### Worked example with point defects in crystals that contain selenium: distance to the site's neighbours and change in volume per atom

Here we look at 7 point defects in crystals that contain selenium. For each one, the table gives the distance to the site's neighbours and change in volume per atom as calculated with PET-OMat-S+D3(BJ) using UPET 0.3.1.

```json
[
  {"crystal": "Zn3Te2Se", "crystal structure": "I-4m2", "defect": "As-doped, cell of 30 atoms", "mean distance to neighbours (Å)": 2.38, "change in volume (%)": -1.4},
  {"crystal": "Cd2SeS", "crystal structure": "R3m", "defect": "14.3% As, −3% biaxial strain in the (0001) plane", "mean distance to neighbours (Å)": 2.54, "change in volume (%)": 0.6},
  {"crystal": "Se", "crystal structure": "P3_221", "defect": "1.85% Te", "mean distance to neighbours (Å)": 2.62, "change in volume (%)": 0.5},
  {"crystal": "Sb2Te2Se", "crystal structure": "R-3m", "defect": "12.5% P, +2% biaxial strain in the (0001) plane", "mean distance to neighbours (Å)": 2.68, "change in volume (%)": -2.1},
  {"crystal": "In4TeSeS2", "crystal structure": "P3m1", "defect": "Cl-doped, cell of 32 atoms", "mean distance to neighbours (Å)": 2.74, "change in volume (%)": 1.2},
  {"crystal": "Mo2SeS3", "crystal structure": "P3m1", "defect": "8.33% Sb", "mean distance to neighbours (Å)": 2.74, "change in volume (%)": 1.5},
  {"crystal": "Bi2SeO2", "crystal structure": "I4/mmm", "defect": "Sb-doped, cell of 25 atoms", "mean distance to neighbours (Å)": 3.56, "change in volume (%)": 1.9}
]
```

The largest change in volume per atom belongs to Sb-doped Bi2SeO2, at 1.9 %. At the other end sits Sb2Te2Se with 12.5% P, whose change in volume per atom of -2.1 % is the smallest in the table. Next, compare change in volume per atom and distance to the site's neighbours. In this table, a larger change in volume per atom usually goes along with a larger distance to the site's neighbours. Exceptions do occur, such as Cd2SeS with 14.3% As compared with Sb2Te2Se with 12.5% P. With 0.6 % against -2.1 %, Cd2SeS with 14.3% As has the larger change in volume per atom, but its distance to the site's neighbours (2.54 Å) is smaller than that of Sb2Te2Se with 12.5% P (2.68 Å). Here is another way to group the data. Taking only the 3 crystals that contain tellurium, the mean change in volume per atom is -0.8 %. All the others give 1.1 %.